# Minimum optical phonon frequency and band gap of crystals that contain scandium

We tabulate the minimum optical phonon frequency and band gap for 12 crystals that contain scandium. Every entry was calculated. The method is PBE, and the program is CP2K.

\begin{tabular}{lrrr}
\hline
crystal & structure & min. optical phonon at Γ (cm⁻¹) & band gap (eV) \\
\hline
Sc3GaC & Pm-3m & 29.43 & 0.000 \\
Sc2PdPtBi2 & R3m & 59.84 & 0.000 \\
Sc3InB & Pm-3m & 113.49 & 0.000 \\
ScNiSb & half-Heusler & 195.23 & 0.275 \\
ScTi2TlS6 & Pmm2 & 32.57 & 0.385 \\
ScN & P6\_3/mmc & 224.41 & 0.449 \\
ScBiTeO2 & I4mm & 35.23 & 0.526 \\
YSc2GaN4 & I4/mmm & -197.59 & 0.545 \\
Sc2CS & R3m & 47.74 & 0.826 \\
Sc2InBN4 & P3m1 & -338.07 & 0.995 \\
ScAlN2 & P-4m2 & 271.49 & 2.163 \\
ScBN2 & R3m & 139.13 & 2.556 \\
\hline
\end{tabular}

The minimum optical phonon frequency does not follow the band gap in any clear way here. ScAlN2 has the highest minimum optical phonon frequency in the table, at 271.49 cm⁻¹. Sc2InBN4 has the lowest, at -338.07 cm⁻¹. A negative value in this table stands for an imaginary phonon frequency. An imaginary frequency means that the structure is not stable in this form.